**Results for crystals that contain aluminium: mean nearest-neighbour distance and density**

Listed here are the mean nearest-neighbour distance and density of 10 crystals that contain aluminium, as obtained from PET-MAD-S 1.6+D3(BJ) calculations run in UPET 0.3.1. The mean atomic mass column needs no calculation, since it follows from the formula alone.

| crystal | structure | mean nearest-neighbour distance (Å) | mean atomic mass (u) | density (g/cm³) |
|---|---|---|---|---|
| Al3GaO6 | Cm | 1.7917 | 24.67 | 4.3 |
| Al3InN4 | Pm | 1.9076 | 31.47 | 4.5 |
| YAl2GaN4 | Pmm2 | 2.0270 | 33.58 | 5.4 |
| Al2AsPSe4S4 | P2 | 2.2014 | 50.33 | 3.2 |
| Al2CdS4 | I-4 | 2.2941 | 42.09 | 3.1 |
| AlGaAu2S4 | I-4 | 2.3218 | 77.36 | 6.2 |
| Al2GaInP4 | Pm | 2.3737 | 45.30 | 3.5 |
| AlGaAsP | Pmm2 | 2.3900 | 50.65 | 4.0 |
| Al6SbAsP4 | Pm | 2.3917 | 40.21 | 3.0 |
| BaAl2Te4 | I422 | 2.7665 | 100.24 | 4.8 |

The largest mean nearest-neighbour distance in the table belongs to BaAl2Te4, at 2.7665 Å. The smallest belongs to Al3GaO6, at 1.7917 Å. As a rule, the mean nearest-neighbour distance is larger where the mean atomic mass is higher, though the rule is not strict. Compare Al2AsPSe4S4 with Al6SbAsP4. The mean atomic mass of Al2AsPSe4S4 is higher (50.33 u against 40.21 u), while its mean nearest-neighbour distance is smaller (2.2014 Å against 2.3917 Å), contrary to the tendency.